Here we report the minimum direct gap, effective electron mass and formation energy for 10 crystals that contain sodium, all calculated with r2SCAN using VASP.

| crystal | structure | minimum direct gap (eV) | electron mass (mₑ) | formation energy (eV/atom) |
|---|---|---|---|---|
| NaZr2BiO6 | R3 | 3.688 | 0.658 | -2.869 |
| Na2ZnSiO4 | C222_1 | 4.036 | 0.435 | -2.373 |
| Na2HgSiO4 | C222_1 | 2.143 | 0.487 | -1.989 |
| Na3SrYSe4 | P-43m | 3.142 | 0.395 | -1.493 |
| Na2InH4BrO4 | P4/nmm | 3.930 | 0.429 | -1.451 |
| Na2S | antifluorite | 3.149 | 0.315 | -1.288 |
| Na2Se | antifluorite | 2.689 | 0.263 | -1.274 |
| Na2TaNbS6 | R3 | 1.326 | 0.548 | -1.111 |
| NaAsNF | R3m | 2.418 | 0.585 | -1.016 |
| NaPt2S3 | R-3m | 1.213 | 0.426 | -0.740 |

NaZr2BiO6 shows the lowest formation energy (-2.869 eV/atom), while NaPt2S3 shows the highest (-0.740 eV/atom). The minimum direct gap and the formation energy tend to move in opposite directions: a larger minimum direct gap usually comes with a lower formation energy. Na2S breaks the pattern relative to Na2HgSiO4. Its minimum direct gap is larger (3.149 eV against 2.143 eV), while its formation energy is higher (-1.288 eV/atom against -1.989 eV/atom). Averaged over the 4 crystals that contain oxygen, the formation energy comes to -2.171 eV/atom. The other crystals give a mean of -1.154 eV/atom.